Defect formation energy, density of states near the Fermi level, outward shift of the neighbours and maximum shift of a host atom, computed for point defects in crystals that contain platinum

Calculations with PBE in the unnamed plane-wave code gave the defect formation energy, density of states near the Fermi level, outward shift of the neighbours and maximum shift of a host atom of 15 point defects in crystals that contain platinum shown in the table.

| crystal | crystal structure | defect | defect formation energy (eV) | DOS within 0.4 eV of the Fermi level (states/eV per atom) | mean outward shift of neighbours (Å) | max. shift of a host atom (Å) |
|---|---|---|---|---|---|---|
| Be12Pt | I4/mmm | Be vacancy (site 2 of 3), cell of 51 atoms | 0.1 | 0.15 | -0.028 | 0.097 |
| NiPtIr2Si4 | Pm | Ir-on-Pt antisite, cell of 32 atoms | 0.0 | 0.24 | -0.018 | 0.064 |
| Pt2Si3 | P6_3/mmc | Pt vacancy, cell of 29 atoms | 2.4 | 0.26 | -0.140 | 0.750 |
| Pt8Si5Ge3 | Pm | Ge-on-Si antisite (site 2 of 4), cell of 32 atoms | 0.4 | 0.28 | 0.056 | 0.114 |
| PdPtSiGe | Pmc2_1 | Pd vacancy, cell of 31 atoms | 1.8 | 0.29 | -0.084 | 0.283 |
| PtSb2 | Pa-3 | Sb vacancy, cell of 23 atoms | 2.4 | 0.31 | -0.033 | 0.312 |
| CoPtSiGe | Pm | Ge-on-Si antisite (site 1 of 2), cell of 32 atoms | 0.4 | 0.32 | 0.046 | 0.074 |
| Li2Ga4PtRh | R-3m | Rh-on-Li antisite, cell of 32 atoms | -0.1 | 0.33 | -0.008 | 0.035 |
| Cu3AgPt | R3m | Pt-on-Ag antisite, cell of 35 atoms | -0.2 | 0.37 | -0.018 | 0.047 |
| ZrPt3Si4 | Pm | Pt vacancy (site 1 of 3), cell of 31 atoms | 1.3 | 0.40 | -0.186 | 1.520 |
| PtBi2 | P31m | Bi vacancy (site 1 of 3), cell of 26 atoms | 0.7 | 0.44 | -0.087 | 0.119 |
| BaSrPt2Sb6 | Amm2 | Pt vacancy (site 1 of 2), cell of 29 atoms | 1.0 | 0.45 | 0.004 | 0.186 |
| Ti4NiPt3Si8 | Pm | Si vacancy (next to 4 Pt and 2 Ti), cell of 31 atoms | 1.3 | 0.62 | 0.033 | 0.395 |
| Y2ZnPt | P4/mmm | Zn vacancy, cell of 31 atoms | 1.2 | 0.67 | -0.007 | 0.033 |
| PtRu2 | Immm | Ru-on-Pt antisite, cell of 27 atoms | 0.2 | 0.97 | -0.038 | 0.045 |

Crystals with a higher defect formation energy tend to have a larger maximum shift of a host atom. The Zn vacancy in Y2ZnPt departs from the tendency relative to the Be vacancy in Be12Pt: defect formation energy 1.2 eV against 0.1 eV, maximum shift of a host atom 0.033 Å against 0.097 Å. Its maximum shift of a host atom is thus smaller although its defect formation energy is higher. Likewise, the Sb vacancy in PtSb2 (defect formation energy 2.4 eV, maximum shift of a host atom 0.312 Å) and the Pt vacancy in ZrPt3Si4 (defect formation energy 1.3 eV, maximum shift of a host atom 1.520 Å) do not follow the tendency: the Sb vacancy in PtSb2 has the higher defect formation energy, but its maximum shift of a host atom is smaller. The largest value of maximum shift of a host atom belongs to the Pt vacancy in ZrPt3Si4 (1.520 Å), the smallest to the Zn vacancy in Y2ZnPt (0.033 Å).

Defect energies are for neutral defects, with atoms exchanged with the pure elements.